Change in volume per atom, distance to the site's neighbours and substitution energy of silicon-doped crystals

The table below lists the change in volume per atom, distance to the site's neighbours and substitution energy of 8 silicon-doped crystals, all calculated with PET-OMat-S in UPET.

| crystal | crystal structure | defect | change in volume (%) | mean distance to neighbours (Å) | substitution energy (eV) |
|---|---|---|---|---|---|
| Na4HgP2 | R-3m | Si-doped, cell of 28 atoms | 1.289 | 2.448 | 1.906 |
| Na2LiGaAs2 | Cmce | Si-doped, cell of 24 atoms | 0.158 | 2.607 | 1.863 |
| Al5Sb2As2P | Cm | Si-doped, cell of 30 atoms | 0.123 | 2.447 | 1.517 |
| Al2Ga5As6P | R3m | Si-doped, cell of 42 atoms | -0.070 | 2.425 | 1.293 |
| YAgGe | P-62m | Si-doped, cell of 27 atoms | -0.398 | 2.898 | 0.178 |
| Al6CoRh | P-6m2 | Si-doped, cell of 32 atoms | -0.418 | 2.371 | 0.612 |
| Ga3InN4 | P3m1 | Si-doped, cell of 32 atoms | -1.479 | 1.819 | -0.955 |
| Al2GaN3 | P3m1 | Si-doped, cell of 24 atoms | -2.431 | 1.792 | -0.706 |

Now compare substitution energy with change in volume per atom. On the whole, the crystals with a higher substitution energy are also the ones whose change in volume per atom is larger. An exception appears with Si-doped Al6CoRh and Si-doped YAgGe. Although Si-doped Al6CoRh has the higher substitution energy (0.612 eV against 0.178 eV), its change in volume per atom of -0.418 % is smaller than the -0.398 % of Si-doped YAgGe. If we pick out the 3 crystals that contain phosphorus, their mean substitution energy is 1.572 eV, compared with 0.198 eV for the remaining ones. All defects here are neutral. Their energies refer to atoms exchanged with the pure elements.